### Crystals of space group P1: density and volume per atom

The table below lists the density and volume per atom of 9 crystals of space group P1, calculated with r2SCAN in VASP 6.6.1. Unlike the other columns, the mean atomic mass is simply worked out from the formula.

```
crystal   density (g/cm³)  mean atomic mass (u)  volume per atom (Å³)
H10SO4               1.09                     7                  10.8
HfSi7O16             2.60                    26                  16.8
TiAl3                3.46                    32                  15.5
HgTe                 8.36                   164                  32.6
Ga2AsP               4.75                    61                  21.5
PbHNO4               4.98                    41                  13.6
AuPd2               14.42                   137                  15.7
H3F2                 1.18                     8                  11.5
SiC                  3.22                    20                  10.3
```

- In most cases, the crystal with the larger volume per atom also has the higher mean atomic mass.
- An example that does not fit is HfSi7O16, whose volume per atom (16.8 Å³) is larger than that of PbHNO4 (13.6 Å³), although its mean atomic mass (26 u) is lower than that of PbHNO4 (41 u).
- The volume per atom ranges from 10.3 Å³ for SiC to 32.6 Å³ for HgTe.
- Compare TiAl3 (volume per atom 15.5 Å³, mean atomic mass 32 u) with AuPd2 (volume per atom 15.7 Å³, mean atomic mass 137 u): close in the first, clearly apart in the second.
- The 3 crystals that contain hydrogen have a mean volume per atom of 12.0 Å³, the others one of 18.7 Å³.